# Table: band gaps of crystals of four elements

Calculated band gaps for 9 crystals of four elements are tabulated here. Method: mBJ, program: VASP. The crystal structures had been relaxed with r2SCAN before these calculations. The mean atomic mass is not a calculated result. It follows from the formula.

| crystal | structure | mean atomic mass (u) | band gap (eV) |
|---|---|---|---|
| Cu2ZnSnSe4 | I-42m | 78.4 | 0.21 |
| Cd4Hg2Se5S | Cm | 106.5 | 1.22 |
| Lu2VAsS8 | I-4m2 | 61.0 | 1.28 |
| Zn6TeSe3S2 | P2 | 68.4 | 1.64 |
| MgZnCd2Se4 | Pm | 78.8 | 2.31 |
| SrCaTi2O6 | P4/mmm | 31.9 | 2.86 |
| Na2BiSbO6 | R3 | 47.3 | 3.05 |
| Hf2SiSnO8 | Immm | 52.6 | 4.42 |
| MgSc2HfO6 | P-3m1 | 38.9 | 4.44 |

MgSc2HfO6 has the largest band gap (4.44 eV), Cu2ZnSnSe4 the smallest (0.21 eV). In most cases a higher mean atomic mass comes with a smaller band gap. MgZnCd2Se4 and Lu2VAsS8 run against this: MgZnCd2Se4 has the higher mean atomic mass (78.8 u against 61.0 u), yet its band gap is larger, 2.31 eV against 1.28 eV. Of the entries, 4 contain oxygen. Their band gap averages 3.69 eV, that of the others 1.33 eV.